### Minimum direct gap and maximum zone-centre phonon frequency without LO shift, crystals that contain gallium

The table below holds minimum direct gap and maximum zone-centre phonon frequency without LO shift for 14 crystals that contain gallium. All values were calculated with PBEsol using the unnamed plane-wave code.

```
crystal            minimum direct gap (eV)  max. phonon at Γ, no LO shift (cm⁻¹)
GaAgSe2 (I-42d)                      0.229                                   236
Ga4AsP3 (P3m1)                       0.943                                   374
GaCuS2 (R-3m)                        1.370                                   435
GaN (P4_2/mnm)                       1.880                                   730
AlGa2BiO6 (Cm)                       2.551                                   698
Ga4SbP3 (Cm)                         0.281                                   371
Al4GaSb5 (R3m)                       0.629                                   325
MgGa2GeN4 (I-4)                      1.939                                   695
Al2Ga4As3P3 (Pm)                     1.174                                   419
Al2GaInP4 (Pmm2)                     1.518                                   431
GaAlAs2 (Pmc2_1)                     0.983                                   359
ZnAl3GaCdO8 (R3m)                    2.840                                   789
GaAlAs2 (I-42d)                      1.181                                   358
ScGa2In3N6 (Cm)                      0.824                                   644
```

ZnAl3GaCdO8 has the largest minimum direct gap in the table, 2.840 eV. GaAgSe2 has the smallest, 0.229 eV. Where the minimum direct gap is larger, the maximum zone-centre phonon frequency without LO shift is mostly higher too. Counterexample: minimum direct gap of GaAlAs2 (I-42d) is larger than that of ScGa2In3N6 (1.181 eV, 0.824 eV), yet the maximum zone-centre phonon frequency without LO shift of GaAlAs2 (I-42d) is lower (358 cm⁻¹, 644 cm⁻¹).